**Results for crystals with the zinc-blende structure: lattice parameter a, elastic constant C11 and bulk modulus**

The table lists the lattice parameter a, elastic constant C11 and bulk modulus of 11 crystals with the zinc-blende structure, which we calculate with PET-MAD-S 1.6 in UPET.

| crystal | a (Å) | C11 (GPa) | bulk modulus (GPa) |
|---|---|---|---|
| AgS | 5.65 | 71.87 | 69 |
| AlP | 5.48 | 122.40 | 80 |
| AlN | 4.37 | 292.27 | 192 |
| GaBi | 6.36 | 64.15 | 43 |
| CdS | 5.88 | 70.24 | 61 |
| ZnSe | 5.67 | 86.22 | 61 |
| GeSn | 6.15 | 67.44 | 49 |
| TiC | 4.72 | 200.64 | 162 |
| BeS | 4.87 | 156.07 | 95 |
| ZrC | 5.09 | 194.37 | 152 |
| ScN | 4.87 | 167.37 | 136 |

Crystals with a higher elastic constant C11 mostly have a higher bulk modulus as well. ZnSe and AgS go against this tendency: ZnSe has the higher elastic constant C11 (86.22 GPa against 71.87 GPa), yet its bulk modulus is lower, 61 GPa against 69 GPa. Of all entries, AlN shows the highest bulk modulus (192 GPa) and GaBi the lowest bulk modulus (43 GPa).